# Calculated minimum direct gap, electron affinity and ionisation energy for films that contain tellurium

The table below covers 9 films that contain tellurium. The minimum direct gap, electron affinity and ionisation energy in it were calculated with MS2, using GPAW 26.7.0. We took the structures as relaxed with PBEsol and then ran the calculations on them.

```
crystal          crystal structure                     film  minimum direct gap (eV)  electron affinity (eV)  ionisation energy (eV)
ZnCdTe2(110)                 I-42d                   11.1 Å                      1.7                     3.6                    5.32
CdHgTeSe(11-20)                R3m                    6.7 Å                      1.1                     4.2                    5.35
Ge3SnTe4(010)                   Cm                    6.3 Å                      0.5                     4.4                    4.69
KNaLi2Te2(110)                Pmma                    9.3 Å                      2.5                     1.9                    4.41
Cd2TeSe(11-20)                 R3m                   11.1 Å                      1.5                     4.1                    5.53
GeTe(100)                        –  12 Å, Ge at the surface                      0.5                     3.8                    4.25
TlBiTe2(11-20)                R-3m                    9.0 Å                      0.9                     3.9                    4.52
LaCuTeO(100)                P4/nmm                    8.3 Å                      1.3                     1.9                    3.11
CdTe(10-10)               wurtzite                    4.0 Å                      1.9                     3.4                    5.39
```

If you sort by minimum direct gap, the electron affinity mostly goes down, so a larger minimum direct gap tends to come with a smaller electron affinity. If you compare CdHgTeSe(11-20) with GeTe(100), it goes against the trend. CdHgTeSe(11-20) has the larger minimum direct gap (1.1 eV against 0.5 eV), and still its electron affinity (4.2 eV) is larger than that of GeTe(100) (3.8 eV).